For 9 crystals with the spinel structure that contain oxygen, the table gives the lattice parameter a and density, as calculated with PET-OMat-S+D3(BJ) in UPET 0.3.1.

```
crystal	a (Å)	density (g/cm³)
MgRh2O4	8.5693	6.2
ZnRh2O4	8.5583	7.1
CaRh2O4	8.8913	5.9
ZnAl2O4	8.1244	4.5
Mg2GeO4	8.2854	4.3
CdRh2O4	8.8301	7.4
Mg2TiO4	8.3993	3.6
CoRh2O4	8.5354	7.0
Mg2SiO4	8.0873	3.5
```

In most cases, the crystal with the larger lattice parameter a also has the higher density. CaRh2O4 and ZnRh2O4 go against this. CaRh2O4 has the larger lattice parameter a (8.8913 Å against 8.5583 Å), yet its density is lower: 5.9 g/cm³ against 7.1 g/cm³. For the 5 crystals that contain rhodium, the density averages 6.7 g/cm³. For the remaining crystals it averages 4.0 g/cm³. The density is highest for CdRh2O4 (7.4 g/cm³) and lowest for Mg2SiO4 (3.5 g/cm³).